Density, mean nearest-neighbour distance and formation energy of 7 crystals of space group Immm, from r2SCAN calculations in the unnamed code. Mean atomic mass comes from the formula alone.

```json
[
  {"crystal": "ZrTa6C7", "mean atomic mass (u)": 90, "density (g/cm³)": 13.19, "mean nearest-neighbour distance (Å)": 2.232, "formation energy (eV/atom)": -0.79},
  {"crystal": "PdRh2", "mean atomic mass (u)": 104, "density (g/cm³)": 12.26, "mean nearest-neighbour distance (Å)": 2.685, "formation energy (eV/atom)": 0.08},
  {"crystal": "VMo3", "mean atomic mass (u)": 85, "density (g/cm³)": 9.38, "mean nearest-neighbour distance (Å)": 2.690, "formation energy (eV/atom)": -0.11},
  {"crystal": "WB4", "mean atomic mass (u)": 45, "density (g/cm³)": 8.83, "mean nearest-neighbour distance (Å)": 1.873, "formation energy (eV/atom)": -0.12},
  {"crystal": "Hf3SnO8", "mean atomic mass (u)": 65, "density (g/cm³)": 8.68, "mean nearest-neighbour distance (Å)": 2.075, "formation energy (eV/atom)": -3.27},
  {"crystal": "Ru3WO8", "mean atomic mass (u)": 51, "density (g/cm³)": 7.93, "mean nearest-neighbour distance (Å)": 1.923, "formation energy (eV/atom)": -1.47},
  {"crystal": "TaAl2N3O", "mean atomic mass (u)": 42, "density (g/cm³)": 5.78, "mean nearest-neighbour distance (Å)": 1.845, "formation energy (eV/atom)": -0.58}
]
```

Mostly, a crystal with a higher mean atomic mass also has a higher density. PdRh2 and ZrTa6C7 go against this. PdRh2 has the higher mean atomic mass (104 u against 90 u) but a lower density (12.26 g/cm³ against 13.19 g/cm³). PdRh2 is less dense than ZrTa6C7 despite its heavier atoms, because they take up more room: 14.098 Å³ per atom against 11.341 Å³. 3 crystals contain oxygen. Their mean density is 7.46 g/cm³, that of the others 10.91 g/cm³. Density is highest for ZrTa6C7 (13.19 g/cm³) and lowest for TaAl2N3O (5.78 g/cm³).